**Crystals of four elements: calculated band gap and mean nearest-neighbour distance**

All values of band gap and mean nearest-neighbour distance in the table refer to 10 crystals of four elements and were computed with Quantum ESPRESSO at the AM05 level.

```
crystal     structure  band gap (eV)  mean nearest-neighbour distance (Å)
Au6AsPS6           R3          1.509                               2.2714
TiSiN2O          P2_1          2.474                               1.7165
ZnCdSi2O6          R3          2.948                               1.8424
Ba2ZrPbO6      P4/mmm          1.423                               2.2724
K2TlBiCl6       Fm-3m          1.972                               2.9888
ZnCdSn2O6          R3          1.191                               2.0663
Ti3CrMo2N6        P-6          0.000                               1.9853
Na2TaNbO6      P4/mmm          1.904                               2.1402
ZnCdGe2O6          R3          1.863                               1.9333
La2LuYO6         P3m1          3.448                               2.3068
```

The mean nearest-neighbour distance is largest for K2TlBiCl6 (2.9888 Å) and smallest for TiSiN2O (1.7165 Å). In this set of crystals, knowing the mean nearest-neighbour distance gives little indication of the band gap.